### Results for crystals of space group P3m1: elastic constant C11, Poisson's ratio and minimum optical phonon frequency

The table below lists 20 crystals of space group P3m1 with their elastic constant C11, Poisson's ratio and minimum optical phonon frequency. All values were calculated with PBE in GPAW.

| crystal | C11 (GPa) | Poisson's ratio | min. optical phonon at Γ (cm⁻¹) |
|---|---|---|---|
| Cd2HgTe2S | 60.9 | 0.34 | 22.0 |
| ZnBeHgTe3 | 69.5 | 0.29 | 25.3 |
| ZnCdHgS3 | 84.0 | 0.34 | 30.5 |
| HfSiC2 | 290.7 | 0.36 | 31.4 |
| ZnHgSe2 | 69.2 | 0.33 | 31.5 |
| CdHgS2 | 75.9 | 0.36 | 32.8 |
| Zn2CdTeSe2 | 78.7 | 0.31 | 34.7 |
| ZnHgS2 | 81.9 | 0.33 | 40.0 |
| Ge2SnTeSe2 | 84.0 | 0.23 | 49.8 |
| AlGa2As3 | 124.6 | 0.24 | 55.3 |
| InBSbP | 135.6 | 0.23 | 57.1 |
| BaZn2TeC | 64.6 | 0.34 | 61.0 |
| Si5Sn | 147.7 | 0.22 | 67.2 |
| Al3As2P | 136.4 | 0.26 | 68.0 |
| Al2SbP | 111.5 | 0.26 | 69.0 |
| Li3LaBiP | 93.7 | 0.23 | 75.3 |
| Al3AsP2 | 144.4 | 0.26 | 78.5 |
| Si4SnC5 | 406.7 | 0.19 | 102.3 |
| GaB2P3 | 215.2 | 0.21 | 102.8 |
| InAlN2 | 253.1 | 0.29 | 144.3 |

InAlN2 has the highest minimum optical phonon frequency of all entries (144.3 cm⁻¹), while Cd2HgTe2S has the lowest (22.0 cm⁻¹). The minimum optical phonon frequency and the Poisson's ratio tend to move in opposite directions: where the minimum optical phonon frequency is higher, the Poisson's ratio is usually lower.

InAlN2 and Si5Sn go against this tendency. With a minimum optical phonon frequency of 144.3 cm⁻¹, InAlN2 is above Si5Sn (67.2 cm⁻¹), while the Poisson's ratio of InAlN2, 0.29, is higher than that of Si5Sn, 0.22. Averaged over the 6 crystals that contain mercury, the minimum optical phonon frequency is 30.4 cm⁻¹. For the remaining crystals the mean is 71.2 cm⁻¹.